Crystals that contain cobalt: bulk modulus, magnetocrystalline anisotropy per volume, Poisson's ratio and shear modulus

The table lists bulk modulus, magnetocrystalline anisotropy per volume, Poisson's ratio and shear modulus for 8 crystals that contain cobalt, calculated with LDA in the unnamed plane-wave code.

| crystal | structure | bulk modulus (GPa) | magnetic anisotropy per volume, positive for an easy axis (MJ/m³) | Poisson's ratio | shear modulus (GPa) |
|---|---|---|---|---|---|
| Mn4FeCo3 | P4/mmm | 253.2 | -0.13 | 0.317 | 105 |
| ZnFe2Co4Si | P4/mmm | 245.7 | -0.04 | 0.317 | 102 |
| Mn4Co3Ni | P4/mmm | 223.4 | -0.01 | 0.298 | 104 |
| MnCoRhGe | F-43m | 236.9 | 0.00 | 0.350 | 79 |
| CoPt7 | Fm-3m | 296.8 | 0.00 | 0.356 | 95 |
| ZnFe2Co4Si | P4/nmm | 243.9 | 0.08 | 0.319 | 100 |
| CaCoNiSn2 | I-4m2 | 87.8 | 0.09 | 0.401 | 19 |
| Mn4Co3Pt | P4/mmm | 212.1 | 6.34 | 0.323 | 85 |

The magnetocrystalline anisotropy per volume ranges from -0.13 MJ/m³ for Mn4FeCo3 to 6.34 MJ/m³ for Mn4Co3Pt. The magnetocrystalline anisotropy per volume and the shear modulus tend to move in opposite directions across the table. Compare ZnFe2Co4Si (P4/nmm) with MnCoRhGe: magnetocrystalline anisotropy per volume 0.08 MJ/m³ and 0.00 MJ/m³, shear modulus 100 GPa and 79 GPa. Here the higher magnetocrystalline anisotropy per volume comes with the higher shear modulus.

These results say nothing about whether each crystal can be made. Some exist only on paper so far.